**Computed formation energy, volume per atom and density of states near the Fermi level of crystals that contain hafnium**

I computed formation energy, volume per atom and density of states near the Fermi level for 8 crystals that contain hafnium with SOGGA, using VASP 6.6.1. The results are in the table. Unlike the other columns, the mean atomic mass needs no calculation. The formula gives it.

```
crystal	structure	mean atomic mass (u)	formation energy (eV/atom)	volume per atom (Å³)	DOS within 0.2 eV of the Fermi level (states/eV per atom)
HfSi	Cmcm	103.29	-0.971	16.5	0.26
Hf4CN2	I-4m2	107.71	-1.435	13.2	0.55
ZrHf2CN2	Imm2	81.37	-1.697	11.7	0.26
Hf3AlN2	Immm	98.41	-0.970	14.4	0.29
HfTiCN	P4mm	63.09	-1.446	10.8	0.25
Hf3BN2	Immm	95.72	-1.581	12.0	0.24
ScHfSn	P4/nmm	114.05	-0.572	22.5	0.69
Hf3GaN2	Immm	105.53	-1.156	13.9	0.28
```

Crystals with a higher density of states near the Fermi level mostly have a higher mean atomic mass too. One exception: ZrHf2CN2 has a higher density of states near the Fermi level than Hf3BN2, 0.26 states/eV per atom against 0.24 states/eV per atom, but its mean atomic mass is lower, 81.37 u against 95.72 u. Replacing one element by the next in its group gives no steady trend in the density of states near the Fermi level: Hf3BN2 0.24 states/eV per atom, Hf3AlN2 0.29 states/eV per atom, Hf3GaN2 0.28 states/eV per atom.